## Longitudinal speed of sound, shear modulus and Debye temperature of crystals that contain oxygen: calculated values

Calculations with PBEsol in VASP 6.6.1 gave the longitudinal speed of sound, shear modulus and Debye temperature of 14 crystals that contain oxygen, which the table reports.

```
crystal           structure  longitudinal speed of sound (km/s)  shear modulus (GPa)  elastic Debye temperature (K)
GeO2                   Pa-3                                8.34                153.5                          772.1
NbAlO4                 C2/c                                8.20                 98.6                          673.7
TaAgO3     cubic perovskite                                6.18                 91.7                          459.0
BaSrNb2O6             Fm-3m                                6.99                 91.5                          532.9
Y2TaNbO8                 P2                                6.21                 72.5                          479.1
Y3AlO6                   R3                                6.91                 70.7                          529.3
LuYP2O8               I-4m2                                6.70                 67.8                          520.6
ZrSiO4                I-4m2                                8.02                 63.3                          561.6
Ba2NbO4              I4/mmm                                5.48                 54.4                          383.9
SrAuO2               P4/mmm                                4.48                 49.2                          319.3
SrBiSbO6               P312                                4.80                 41.5                          346.2
Li3NbO4               I-42m                                5.71                 31.5                          459.8
K2IBrO6                  Cm                                3.47                 15.8                          264.0
NaClO3               P2_1/m                                3.64                  6.8                          227.7
```

GeO2 shows the highest Debye temperature in the table, 772.1 K. The lowest Debye temperature, 227.7 K, belongs to NaClO3. As a tendency, the crystals with the higher Debye temperatures also have the higher longitudinal speeds of sound. Compared with TaAgO3, Li3NbO4 has a higher Debye temperature (459.8 K against 459.0 K) but a longitudinal speed of sound that is lower (5.71 km/s against 6.18 km/s). This pair runs against the tendency.